For 13 crystals that contain oxygen, the density and volume per atom have been calculated with BLYP+D3(BJ), using VASP. The results are collected in the table below. It should be stated that the mean atomic mass follows from the formula alone and is not a calculated quantity.

```
crystal         structure  density (g/cm³)  mean atomic mass (u)  volume per atom (Å³)
BPO4                  I-4              2.8                    18                  10.5
MgO             rock salt              3.7                    20                   9.1
ClO             CsCl type              3.2                    26                  13.3
TiO2             P4_2/mnm              4.2                    27                  10.5
CaO             rock salt              3.4                    28                  13.6
MgZn2O3             P-3m1              5.8                    34                   9.7
CuO                  C2/c              6.0                    40                  11.0
ZrO2               Pca2_1              5.9                    41                  11.5
BaTiO3                R3m              5.9                    47                  13.2
BaTiO3                 Cm              5.9                    47                  13.2
SnO2                 Pnnm              6.7                    50                  12.5
SnO2               rutile              6.7                    50                  12.5
BaZrO3   cubic perovskite              6.1                    55                  15.1
```

On the whole, density and mean atomic mass move in the same direction across the table, although individual crystals depart from this. This does not hold for CuO and BaTiO3 (R3m). The density is 6.0 g/cm³ for CuO and 5.9 g/cm³ for BaTiO3 (R3m), while the mean atomic mass is 40 u and 47 u, so the mean atomic mass of CuO is lower. The density is given by the mean atomic mass divided by the volume per atom. With mass in u and volume in Å³, this is converted to g/cm³ by a factor of 1.6605. An almost identical density, 6.0 g/cm³ for CuO and 6.1 g/cm³ for BaZrO3, does not lead to a similar mean atomic mass. The values are 40 u and 55 u.